## Formation energies in crystals that contain sulfur

This table gives calculated values of the formation energies for 8 crystals that contain sulfur. The calculations were carried out with RPA@r2SCAN in VASP 6.6.1. The atomic positions and cell shapes were optimized in advance with another method, HSE06+D3. While the other quantities were calculated, the mean atomic mass is obtained simply from the formula.

| crystal | structure | mean atomic mass (u) | formation energy (eV/atom) |
|---|---|---|---|
| La2Te2S | R-3m | 113 | -1.7664 |
| Bi2Te2S | R-3m | 141 | -0.3473 |
| Si2SeS3 | P-3m1 | 39 | -0.6640 |
| AlSiPS | P3m1 | 30 | -0.6864 |
| AlSnPS | P3m1 | 52 | -0.5623 |
| CS2 | rutile | 25 | 0.2050 |
| P2Te2S | R-3m | 70 | 0.1468 |
| InBiS3 | R3m | 84 | -0.6255 |

The highest formation energy in the table belongs to CS2 (0.2050 eV/atom), while La2Te2S has the lowest (-1.7664 eV/atom). In this table, the formation energy and the mean atomic mass show no clear relation to each other.